# Computed maximum gap near the Fermi level, distance to the site's neighbours and change in volume per atom for a set of point defects in crystals that contain nitrogen

Here the calculated maximum gap near the Fermi level, distance to the site's neighbours and change in volume per atom are shown for 16 point defects in crystals that contain nitrogen. The values come from PBEsol calculations carried out in VASP.

| crystal | crystal structure | defect | max. gap near the Fermi level (eV) | mean distance to neighbours (Å) | change in volume (%) |
|---|---|---|---|---|---|
| Sc3Al2N5 | R-3m | C-doped, cell of 40 atoms | 0.2 | 2.158 | 0.656 |
| GaAlN2 | P3m1 | 25% Zn | 2.5 | 1.997 | 1.572 |
| ScInN2 | R-3m | 6.25% C | 0.6 | 2.322 | 0.606 |
| ScAl2InN4 | I-4 | 25% Cd, −1% biaxial strain in the (001) plane | 1.7 | 2.198 | 5.065 |
| YAlN2 | R-3m | Mg-doped, cell of 28 atoms | 0.9 | 2.284 | -2.343 |
| Mg2SiSnN4 | I-4 | Sb-doped, +3% biaxial strain in the (001) plane, cell of 32 atoms | 1.5 | 2.035 | 4.045 |
| Ga2InN3 | P3m1 | Sn-doped, cell of 36 atoms | 0.5 | 2.054 | 0.079 |
| Si3N4 | P6_3/m | In-doped, cell of 28 atoms | 4.0 | 2.020 | 4.802 |
| Hf3Ge3N8 | R3 | S-doped, cell of 28 atoms | 1.5 | 2.408 | 4.821 |
| AlBN2 | R3m | Ga-doped, cell of 28 atoms | 3.0 | 1.871 | 0.588 |
| Li5NCl2 | R-3m | O-doped, cell of 32 atoms | 2.2 | 2.099 | 0.151 |
| AlN | rock salt | Si-doped, cell of 54 atoms | 3.9 | 2.012 | 0.638 |
| Al2GaIn2N5 | R3m | Mg-doped, cell of 30 atoms | 1.0 | 2.040 | -1.652 |
| SiGeSnN4 | Cm | Sb-doped, cell of 28 atoms | 1.0 | 2.102 | 0.827 |
| GaN | Cmc2_1 | Zn-doped, −1.2% biaxial strain in the (11-20) plane, cell of 32 atoms | 1.9 | 1.994 | 0.220 |
| Sc2AlIn3N6 | P3m1 | 16.7% Hg | 0.6 | 2.827 | 5.301 |

In this table, a larger maximum gap near the Fermi level mostly goes along with a smaller distance to the site's neighbours. This does not hold for S-doped Hf3Ge3N8 and Sn-doped Ga2InN3. Although S-doped Hf3Ge3N8 has the larger maximum gap near the Fermi level of the two (1.5 eV against 0.5 eV), its distance to the site's neighbours is larger, at 2.408 Å against 2.054 Å. Of the crystals in the table, Sc2AlIn3N6 with 16.7% Hg has the largest distance to the site's neighbours, at 2.827 Å, and Ga-doped AlBN2 has the smallest, at 1.871 Å. The 4 crystals that contain scandium have a mean distance to the site's neighbours of 2.376 Å, against 2.076 Å for the rest.